Calculated mean nearest-neighbour distance and surface energy of films with (010) faces

For this report I calculated the mean nearest-neighbour distance and surface energy of 12 films with (010) faces, using PET-MAD-S 1.6 in UPET 0.3.1, and the results are gathered in the table below.

| crystal | crystal structure | film | mean nearest-neighbour distance (Å) | surface energy (J/m²) |
|---|---|---|---|---|
| SrPb(010) | Cmcm | 18.6 Å | 3.32 | 0.338 |
| Ca2In(010) | Pnma | 10.6 Å | 3.31 | 0.720 |
| TaW(010) | Cmmm | 6.9 Å | 2.74 | 2.954 |
| Hf2Nb3(010) | Fmmm | 4.9 Å | 2.73 | 1.921 |
| SrAgBiSe3(010) | P2_1/m | 6.3 Å | 2.72 | 0.633 |
| TaNb3Ru4(010) | Cmmm | 17.8 Å | 2.64 | 2.991 |
| Ga2Te3(010) | Cc | 12.9 Å | 2.58 | 0.296 |
| PdGe(010) | Pnma | 3.5 Å | 2.48 | 0.922 |
| Cu2GeSe3(010) | Cc | 11.8 Å | 2.37 | 0.393 |
| Mo2C(010) | Pbcn | 9.1 Å | 2.07 | 3.100 |
| InAlN2(010) | Pna2_1 | 13.3 Å | 1.92 | 1.893 |
| TiO2(010) | Pbca | 9.2 Å | 1.84 | 1.152 |

No clear trend links the mean nearest-neighbour distance to the surface energy in this set of results. The mean nearest-neighbour distance ranges from 1.84 Å for TiO2(010) up to 3.32 Å for SrPb(010).